**A table of density of states near the Fermi level and Fermi velocity for crystals of three elements**

Each row of the table is one of 8 crystals of three elements. The density of states near the Fermi level and Fermi velocity are given for each. The calculations used r2SCAN and were run in VASP.

| crystal | structure | DOS within 0.2 eV of the Fermi level (states/eV per atom) | mean Fermi velocity (×10⁵ m/s) |
|---|---|---|---|
| GaInTe2 | R-3m | 0.43 | 8.66 |
| TiTaSi2 | R-3m | 0.56 | 4.40 |
| Co2CuAg | P-6m2 | 0.49 | 5.48 |
| SrGaAg2 | R-3m | 0.46 | 7.30 |
| AlCuPd2 | I4/mmm | 0.23 | 10.34 |
| TiTaMo2 | P4/mmm | 1.24 | 4.57 |
| Nb2BC | R-3m | 0.37 | 5.40 |
| TiVN2 | Pmm2 | 0.75 | 2.19 |

For TiTaMo2 the density of states near the Fermi level is 1.24 states/eV per atom. No crystal in the table goes above that. For AlCuPd2 it is 0.23 states/eV per atom, and none goes below. A rough rule holds in this set. A higher Fermi velocity tends to come with a lower density of states near the Fermi level. Treat it as a tendency only. Here is a case that breaks the rule. SrGaAg2 has a Fermi velocity of 7.30 ×10⁵ m/s, Nb2BC one of 5.40 ×10⁵ m/s. So the Fermi velocity is higher for SrGaAg2. Its density of states near the Fermi level is 0.46 states/eV per atom, though, and that is higher than 0.37 states/eV per atom for Nb2BC. The mean density of states near the Fermi level is 0.85 states/eV per atom for the 3 crystals that contain titanium. It is 0.40 states/eV per atom for the others in the table.